The table below lists the effective electron mass and band gap of 8 crystals that contain aluminium, as calculated with PBE in GPAW. The crystal structures used here had previously been relaxed with PBEsol.

```
crystal        structure  electron mass (mₑ)  band gap (eV)
Al3Ga2InAs3P3         P1                0.12           1.16
Al7GaN8             P3m1                0.32           3.61
AlGa2As2P          I-4m2                0.09           1.39
Li3AlGa2O6          C2/m                0.46           4.56
TaAlGe2O6          Fm-3m                0.28           2.07
ScAlGa2Se6            R3                0.09           0.80
Sc2AlGa3N6          P3m1                0.43           1.40
AlGaHgTe4            I-4                0.12           1.21
```

- When the crystals are compared in pairs, the one with the larger effective electron mass usually also has the larger band gap.
- This does not hold for Al3Ga2InAs3P3 compared with AlGa2As2P. With a larger effective electron mass, 0.12 mₑ versus 0.09 mₑ, Al3Ga2InAs3P3 nonetheless has a smaller band gap, 1.16 eV versus 1.39 eV.
- The band gaps range from 0.80 eV for ScAlGa2Se6 to 4.56 eV for Li3AlGa2O6.